### Table of density, maximum atomic spin moment and mean nearest-neighbour distance for crystals that contain manganese

We calculated the density, maximum atomic spin moment and mean nearest-neighbour distance of 19 crystals that contain manganese with LDA as implemented in VASP, and the values are collected in the table. The mean atomic mass in the table was obtained from the chemical formula and was not a result of the calculations.

| crystal | mean atomic mass (u) | density (g/cm³) | max. spin moment of an atom (μB) | mean nearest-neighbour distance (Å) |
|---|---|---|---|---|
| Mn3FePt12 (P4/mmm) | 160 | 18.706 | 3.56 | 2.7118 |
| MnFeNiPt (Cmmm) | 91 | 13.092 | 2.39 | 2.3564 |
| MnIrSi (Pnma) | 92 | 11.660 | 2.80 | 2.3865 |
| MnFe2Ni8Pt (Pmmm) | 69 | 10.670 | 3.01 | 2.4370 |
| Mn4CoIr3Si4 (Pm) | 81 | 10.647 | 2.84 | 2.3493 |
| MnRh (CsCl type) | 79 | 10.171 | 3.19 | 2.5580 |
| MnNi2Sb (Heusler) | 74 | 9.499 | 3.27 | 2.5559 |
| MnPdSi (P-62m) | 63 | 7.961 | 2.91 | 2.4206 |
| Mn2Al2GePb (P4mm) | 74 | 7.818 | 1.55 | 2.5220 |
| MnNiP (P-62m) | 48 | 7.533 | 1.98 | 2.2130 |
| MnZnTeSe (R-3m) | 82 | 7.152 | 3.77 | 2.6004 |
| HfTiMn2O6 (R3) | 43 | 6.779 | 4.04 | 1.9697 |
| TiMnIn2O6 (P-6m2) | 43 | 6.263 | 3.12 | 1.9725 |
| Sr2MnCoO6 (P4/mmm) | 39 | 6.136 | 2.19 | 2.0124 |
| MnSe (I-4m2) | 67 | 5.175 | 3.72 | 2.4080 |
| CaMnO3 (Pnma) | 29 | 4.809 | 2.54 | 1.9546 |
| MnCd4S5 (R3m) | 66 | 4.746 | 4.20 | 2.4526 |
| CaMnO3 (P6_3/mmc) | 29 | 4.537 | 2.51 | 1.9933 |
| Mn2P2O7 (C2/m) | 26 | 3.907 | 4.46 | 1.6311 |

Among these crystals, the mean nearest-neighbour distance reached its maximum of 2.7118 Å for Mn3FePt12 and its minimum of 1.6311 Å for Mn2P2O7. In most cases, a larger mean nearest-neighbour distance was accompanied by a higher mean atomic mass. For MnCd4S5 and Mn4CoIr3Si4, the relation was reversed: MnCd4S5 had the larger mean nearest-neighbour distance (2.4526 Å, compared with 2.3493 Å), yet its mean atomic mass (66 u) was lower than that of Mn4CoIr3Si4 (81 u).